### Calculated substitution energy, distance to the site's neighbours and change in volume per atom of point defects in crystals that contain gallium

This table holds 8 point defects in crystals that contain gallium. Each row gives the substitution energy, distance to the site's neighbours and change in volume per atom, calculated with PET-MAD-S 1.6 in UPET 0.3.1.

```
crystal,crystal structure,defect,substitution energy (eV),mean distance to neighbours (Å),change in volume (%)
Ti4AlGa3,Pmmm,"Pb-doped, cell of 32 atoms",1.5,2.897,2.28
Al2Ga,CdI2 type,"Ge-doped, cell of 27 atoms",0.4,2.860,0.31
Ti6Ga2C,P4/mmm,"Nb-doped, cell of 36 atoms",0.1,2.859,0.24
GaAs,wurtzite,"Al-doped, cell of 48 atoms",-0.3,2.455,0.01
AlGa5As2P4,P3m1,"Zn-doped, cell of 36 atoms",0.3,2.381,-0.10
AlGa2Sb2As,P2_1,"Zn-doped, cell of 24 atoms",0.4,2.589,-0.37
GaMo3,Pm-3n,"Li-doped, cell of 32 atoms",1.7,2.749,-0.48
GaIn,CsCl type,"Zn-doped, cell of 32 atoms",0.1,3.012,-0.54
```

The substitution energy neither rises nor falls in any clear way with the distance to the site's neighbours here. Al-doped GaAs shows the lowest substitution energy, -0.3 eV. Li-doped GaMo3 shows the highest, 1.7 eV. We treat the defects as neutral. The energies refer to atoms exchanged with the pure elements.